Calculated elastic constant C12, volume per atom and elastic constant C11 of crystals that contain indium

Please find below the elastic constant C12, volume per atom and elastic constant C11 of 14 crystals that contain indium, which I calculated with SevenNet-0 in SevenNet.

\begin{tabular}{lrrrr}
\hline
crystal & structure & C12 (GPa) & volume per atom (Å³) & C11 (GPa) \\
\hline
ZnInNiAs & P3m1 & 80 & 17.91 & 111 \\
ScAlIn2N4 & P3m1 & 106 & 14.33 & 215 \\
InCo2Ni & I4/mmm & 154 & 13.25 & 169 \\
AlInCo2Cu2 & P3m1 & 135 & 13.88 & 208 \\
InAgAuPd & P3m1 & 85 & 21.27 & 74 \\
In4C3 & R-3m & 111 & 16.66 & 207 \\
GaInSe3 & R3c & 78 & 25.58 & 47 \\
Ce2InO2 & I4/mmm & 54 & 21.12 & 120 \\
InBPN & P3m1 & 74 & 14.04 & 132 \\
Ta6In5 & P6\_3/mmc & 101 & 20.51 & 166 \\
Mg3In & Cu3Au type & 32 & 22.84 & 51 \\
In3Cu5 & P-6m2 & 106 & 16.38 & 129 \\
ZnCrInFe & P4mm & 89 & 14.86 & 84 \\
GaIn4As2P3 & I-4m2 & 32 & 26.44 & 93 \\
\hline
\end{tabular}

At 26.44 Å³, the volume per atom of GaIn4As2P3 is the largest in the table. That of InCo2Ni, at 13.25 Å³, is the smallest. The volume per atom and the elastic constant C11 tend to move in opposite directions: crystals with a larger volume per atom mostly show a lower elastic constant C11. This does not hold for Ta6In5 and ZnCrInFe. The volume per atom of Ta6In5 is larger, at 20.51 Å³ against 14.86 Å³, but its elastic constant C11 is higher, at 166 GPa against 84 GPa. For In4C3 and In3Cu5, the volume per atom hardly differs (16.66 Å³ against 16.38 Å³), while the elastic constant C11 differs clearly (207 GPa against 129 GPa).